The table lists the distance to the site's neighbours and change in volume per atom of 14 point defects in crystals that contain tungsten, as calculated at the HISS level with the unnamed code.

```
crystal  crystal structure                      defect  mean distance to neighbours (Å)  change in volume (%)
CaWO4               I4_1/a  Ba-doped, cell of 24 atoms                           2.6474                   7.4
AlWO4                 C2/m  Br-doped, cell of 36 atoms                           2.3548                   6.0
BaWO4               I4_1/a   S-doped, cell of 24 atoms                           2.1808                   5.0
WN                 WC type  Sr-doped, cell of 36 atoms                           2.3714                   3.7
Ni4W                  I4/m  Au-doped, cell of 30 atoms                           2.5929                   2.1
W                      bcc   Y-doped, cell of 32 atoms                           2.8169                   1.5
W2B                 I4/mcm  Hf-doped, cell of 24 atoms                           2.7879                   1.4
WSi2                P6_222                    2.78% Sn                           2.6830                   1.3
ZnWO4                 P2/c  Hf-doped, cell of 24 atoms                           2.0810                   1.0
WB2               P6_3/mmc  Ta-doped, cell of 48 atoms                           2.3414                   0.4
MgWO4                 P2/c                      25% Cu                           2.0911                   0.0
Rh3W              P6_3/mmc  Mo-doped, cell of 24 atoms                           2.6831                  -0.1
WO3                 P6/mmm                    11.1% Mn                           1.8218                  -0.9
SrWO4               I4_1/a  Lu-doped, cell of 24 atoms                           2.3751                  -6.4
```

No systematic dependence of the change in volume per atom on the distance to the site's neighbours can be discerned from these data. A pair with closely matching distances to the site's neighbours is formed by Br-doped AlWO4 (2.3548 Å) and Ta-doped WB2 (2.3414 Å). Their changes in volume per atom are nevertheless clearly apart, at 6.0 % and 0.4 %. The distance to the site's neighbours ranges from 1.8218 Å for WO3 with 11.1% Mn to 2.8169 Å for Y-doped W. The 7 crystals that contain oxygen have a mean distance to the site's neighbours of 2.2217 Å, while the mean for the others is 2.6109 Å.